# Calculated values of formation energy, mean nearest-neighbour distance and density for a set of crystals of space group C2/m

We ran PBE calculations in CP2K for 13 crystals of space group C2/m, and the table shows the resulting formation energy, mean nearest-neighbour distance and density. The mean atomic mass column needs no calculation of its own, since the formula fixes it.

```
crystal    formation energy (eV/atom)  mean atomic mass (u)  mean nearest-neighbour distance (Å)  density (g/cm³)
Ni3RuSi8                      −0.3533                    42                                2.360             5.03
NaLiCO3                       −1.7136                    15                                1.596             2.17
HfTi2N3                       −1.8102                    53                                2.133             8.45
Nb2Se5                        −0.4465                    83                                2.437             3.90
NbW3Si8                       −0.3312                    72                                2.637             8.64
Sn4SeS3                       −0.4112                    81                                2.951             5.18
Nb3CN2                        −0.8849                    53                                2.208             7.95
TiNbN2                        −1.4130                    42                                2.132             6.82
Li2TaVN4                      −0.9695                    38                                2.054             6.42
CaHfPd4P4                     −0.7222                    77                                2.419             7.49
Na2CO3                        −1.7283                    18                                1.691             2.44
Zr2Si3Pb                      −0.4316                    79                                2.628             6.84
VW2Ge6                         0.0513                    95                                2.680            10.23
```

The highest formation energy in this set belongs to VW2Ge6 (0.0513 eV/atom). The lowest belongs to HfTi2N3 (−1.8102 eV/atom). Looking at mean nearest-neighbour distance and formation energy side by side, most crystals with a larger mean nearest-neighbour distance also show a higher formation energy.

The trend does not hold for HfTi2N3 and NaLiCO3. HfTi2N3 has a larger mean nearest-neighbour distance than NaLiCO3 (2.133 Å and 1.596 Å). Its formation energy of −1.8102 eV/atom is still lower than the −1.7136 eV/atom of NaLiCO3. Averaged over the 3 crystals that contain carbon, the formation energy is −1.4423 eV/atom. For the remaining crystals it is −0.6837 eV/atom.